# Calculated longitudinal speed of sound, lattice parameter a, elastic constant C13 and elastic constant C12 for crystals of space group R-3 that contain oxygen

The values of longitudinal speed of sound, lattice parameter a, elastic constant C13 and elastic constant C12 below were calculated, not measured. They cover 15 crystals of space group R-3 that contain oxygen and were obtained with rigid-ion Morse in LAMMPS.

| crystal | longitudinal speed of sound (km/s) | a (Å) | C13 (GPa) | C12 (GPa) |
|---|---|---|---|---|
| BaSnO3 | 5.0 | 5.6322 | 60 | 83.62 |
| CaSnO3 | 6.6 | 5.4737 | 88 | 110.76 |
| MgSnO3 | 6.6 | 5.2816 | 84 | 115.67 |
| ZrCoO3 | 6.3 | 5.3836 | 83 | 115.75 |
| Zn2SiSnO6 | 5.5 | 5.0545 | 46 | 117.71 |
| ZrZnO3 | 6.1 | 5.3456 | 84 | 117.79 |
| Ba2Zr2Ti3O12 | 6.4 | 5.3909 | 89 | 122.85 |
| MgTiO3 | 8.5 | 5.0959 | 82 | 127.84 |
| Li8GeO6 | 8.1 | 5.4105 | 97 | 129.96 |
| Sc2O3 | 8.7 | 5.4121 | 90 | 133.21 |
| MgGeO3 | 8.0 | 4.9589 | 90 | 145.80 |
| MgSiO3 | 9.0 | 4.8191 | 82 | 153.99 |
| GeSn3O8 | 7.5 | 6.9995 | 131 | 167.47 |
| SiSn3O8 | 7.6 | 6.9193 | 124 | 188.18 |
| Al2O3 | 10.0 | 4.7927 | 108 | 218.12 |

For the longitudinal speed of sound, BaSnO3 marks the low end of the table and Al2O3 the high end. As a tendency, a higher elastic constant C12 goes with a higher longitudinal speed of sound.

The tendency does not hold for GeSn3O8 and MgTiO3. GeSn3O8 has a higher elastic constant C12 (167.47 GPa vs. 127.84 GPa). Its longitudinal speed of sound is nonetheless lower (7.5 km/s vs. 8.5 km/s). SiSn3O8 likewise runs against the tendency when compared with Sc2O3. The elastic constant C12 of SiSn3O8 is 188.18 GPa, which is higher than the 133.21 GPa of Sc2O3. Its longitudinal speed of sound, however, is 7.6 km/s and thus lower than 8.7 km/s. The 6 crystals that contain tin have a mean longitudinal speed of sound of 6.5 km/s. The others average 7.9 km/s.